# Calculated band gap and electron affinity of films with (100) faces that contain oxygen

Calculations with HSE06, performed in VASP 6.6.1, provide the band gap and electron affinity of the 15 films with (100) faces that contain oxygen gathered in the following table.

| crystal | crystal structure | film | band gap (eV) | electron affinity (eV) |
|---|---|---|---|---|
| Zn2GaNO2(100) | Cmc2_1 | 4.8 Å | 3.0 | 3.1 |
| Ba2Cu2O3(100) | C2/m | 12.9 Å | 3.2 | 1.2 |
| HfO2(100) | P2_1/c | 15.1 Å | 5.3 | 3.0 |
| SiO2(100) | rutile | 8.4 Å | 6.8 | 3.2 |
| Sr2ZnCu2S2O2(100) | I4/mmm | 7.9 Å | 1.9 | 2.9 |
| ZnAlNO(100) | Pca2_1 | 13.7 Å | 3.0 | 3.2 |
| LaBiTeO2(100) | I4mm | 8.1 Å | 2.1 | 2.1 |
| SrO2(100) | Cmcm | 12.9 Å | 3.9 | 1.1 |
| ZnGeO3(100) | Pnma | 10.1 Å | 3.4 | 4.3 |
| TaNO(100) | P2_1/c | 4.9 Å | 2.2 | 5.2 |
| Sr3SiO(100) | Pnma | 14.1 Å | 0.4 | 1.5 |
| Ga2O3(100) | Pbcn | 14.7 Å | 4.1 | 3.5 |
| LaZnPO(100) | P4/nmm | 12.0 Å | 2.0 | 2.2 |
| Ca2SnO4(100) | Pbam | 14.3 Å | 3.1 | 3.5 |
| TeO2(100) | P4_12_12 | 12.1 Å | 4.1 | 2.3 |

In terms of electron affinity, the table spans from SrO2(100), at 1.1 eV, up to TaNO(100), at 5.2 eV. Knowing the band gap of a crystal in this set says little about its electron affinity.